Each row of the table is one of 11 films with (001) faces, with its surface energy and density of states near the Fermi level as obtained from PBE calculations in Quantum ESPRESSO.

```
crystal	crystal structure	film	surface energy (J/m²)	DOS within 0.2 eV of the Fermi level (states/eV per atom)
Au(001)	bcc	5.0 Å	1.0	0.277
ZrHf2C3(001)	Immm	14.9 Å	3.6	0.324
Ge5Pb(001)	C2/m	9.8 Å	0.8	0.341
HfP(001)	rock salt	15.7 Å	0.7	0.401
In2AuSn2(001)	C2/m	6.4 Å	0.3	0.443
Mg2Zn(001)	C2/c	5.0 Å	0.6	0.508
ZrHfN2(001)	I4_1/amd	4.6 Å	1.5	0.512
Ti3Te4(001)	C2/m	12.4 Å	0.8	0.699
MoSi(001)	P2_13	7.3 Å	2.2	0.745
TiSe(001)	Pnma	9.4 Å	1.0	1.163
Ta2Mo(001)	Fmmm	6.8 Å	2.6	1.171
```

There is no clear connection here between the density of states near the Fermi level and the surface energy. Although TiSe(001) and Ta2Mo(001) are close in density of states near the Fermi level (1.163 states/eV per atom and 1.171 states/eV per atom), their surface energy is clearly not the same, at 1.0 J/m² for TiSe(001) and 2.6 J/m² for Ta2Mo(001). The two ends of the density of states near the Fermi level column are Ta2Mo(001), whose value of 1.171 states/eV per atom is the highest, and Au(001), whose value of 0.277 states/eV per atom is the lowest.